Calculated net spin moment per atom, degree of spin polarisation near the Fermi level and density of states near the Fermi level for crystals that contain manganese

We calculated the net spin moment per atom, degree of spin polarisation near the Fermi level and density of states near the Fermi level for 10 crystals that contain manganese, using LDA in GPAW 26.7.0, and collected the results in the table that follows. The geometries used here come from an earlier relaxation with PBE. Unlike the other columns, the mean atomic mass follows from the formula alone.

| crystal | structure | net moment per atom (μB) | degree of spin polarisation (%) | mean atomic mass (u) | DOS within 0.2 eV of the Fermi level (states/eV per atom) |
|---|---|---|---|---|---|
| MnCoB2 | Pmn2_1 | 0.459 | 39.76 | 33.87 | 0.585 |
| MnZnAlCu | P4mm | 0.587 | 23.68 | 52.71 | 0.449 |
| MnCu2SnS4 | I-42m | 0.601 | 20.78 | 53.62 | 0.165 |
| LaMn2Ge2 | I4/mmm | 0.763 | 22.55 | 78.81 | 0.702 |
| MnNiGe | P6_3/mmc | 0.891 | 14.75 | 62.09 | 0.724 |
| MnCuTe2 | P-3m1 | 0.987 | 15.87 | 93.42 | 0.510 |
| Mn5NiGeSn | Amm2 | 1.040 | 20.45 | 65.59 | 0.960 |
| Mn6InSn | P-6m2 | 1.086 | 46.07 | 70.39 | 1.631 |
| MnCoNi | P3m1 | 1.149 | 20.58 | 57.52 | 1.807 |
| MnPtSn | half-Heusler | 1.210 | 22.66 | 122.91 | 0.675 |

Looking across the table, a larger net spin moment per atom tends to come with a higher mean atomic mass. An exception is MnCoNi: its net spin moment per atom is larger than that of LaMn2Ge2 (1.149 μB against 0.763 μB), yet its mean atomic mass is lower (57.52 u against 78.81 u). If you run down the column, MnPtSn has the largest net spin moment per atom at 1.210 μB, and MnCoB2 has the smallest at 0.459 μB.